The table lists the electron affinity, ionisation energy and band gap of 7 sheets that contain bromine, calculated with LDA in VASP. All calculations use structures previously relaxed with PBE+D3(BJ).

| crystal | form | electron affinity (eV) | ionisation energy (eV) | band gap (eV) |
|---|---|---|---|---|
| NbSe2Br2 | single layer | 4.44 | 5.44 | 1.0 |
| CaCdBr4 | single layer | 4.40 | 7.58 | 3.2 |
| ZnGeBr6 | 2 layers | 5.81 | 7.09 | 1.3 |
| InBrO | 2 layers | 5.29 | 7.33 | 2.0 |
| TiBrN | single layer | 5.95 | 6.46 | 0.5 |
| AuBr | 2 layers | 3.96 | 5.53 | 1.6 |
| MgGeBr6 | single layer | 5.82 | 7.27 | 1.5 |

At 7.58 eV, the ionisation energy of CaCdBr4 is the highest in the set, and at 5.44 eV, that of NbSe2Br2 is the lowest. Where the band gap is larger, the ionisation energy is usually higher too. AuBr and ZnGeBr6 run against this tendency: AuBr has the larger band gap (1.6 eV against 1.3 eV), yet its ionisation energy is lower, 5.53 eV against 7.09 eV.